Maximum atomic spin moment and maximum gap near the Fermi level of point defects in crystals that contain oxygen

All values of maximum atomic spin moment and maximum gap near the Fermi level in this table come from PBEsol calculations performed with VASP on 15 point defects in crystals that contain oxygen.

```
crystal     crystal structure                                                                 defect  max. spin moment of an atom (μB)  max. gap near the Fermi level (eV)
SiO2                   P3_221                                                               11.1% Ga                              0.14                                5.19
Al2O3                    R-3c                                             Ag-doped, cell of 70 atoms                              0.72                                4.01
ScGa2InO6                  R3                                                                 25% Zn                              0.11                                2.66
BaTiO3                   Amm2  Ti vacancy, −1.6% biaxial strain in the (001) plane, cell of 29 atoms                              0.39                                2.42
MgZnSi2O6                  R3                                                                12.5% V                              0.95                                2.28
AlInO3                    R3c                                             Zn-doped, cell of 40 atoms                              0.09                                2.23
MgZnGeO4                 Imma                                           Ge vacancy, cell of 27 atoms                              0.38                                1.99
Zr2HfTiO8                C222                                                                4.17% N                              0.47                                1.99
Ga3InO6                    R3                                       F interstitial, cell of 41 atoms                              0.20                                1.87
Mg3MnO4                  C2/m                                    Mg-on-Mn antisite, cell of 32 atoms                              4.37                                1.43
MgZnO2                   P3m1                             Zn vacancy (site 1 of 3), cell of 35 atoms                              0.33                                1.37
Sr3HfTi2O9               Cmmm                                             Bi-doped, cell of 30 atoms                              0.20                                1.20
NiO2                        –                                    Ni vacancy, sheet, cell of 35 atoms                              0.45                                0.61
BaSrTi2O6                I4mm                                              P-doped, cell of 40 atoms                              0.32                                0.41
MnMoB2O6                  R-3                                             Cr-doped, cell of 40 atoms                              4.32                                0.23
```

Within this set, the maximum gap near the Fermi level does not follow the maximum atomic spin moment in any obvious way. The smallest maximum gap near the Fermi level is found for Cr-doped MnMoB2O6 (0.23 eV), the largest maximum gap near the Fermi level for SiO2 with 11.1% Ga (5.19 eV).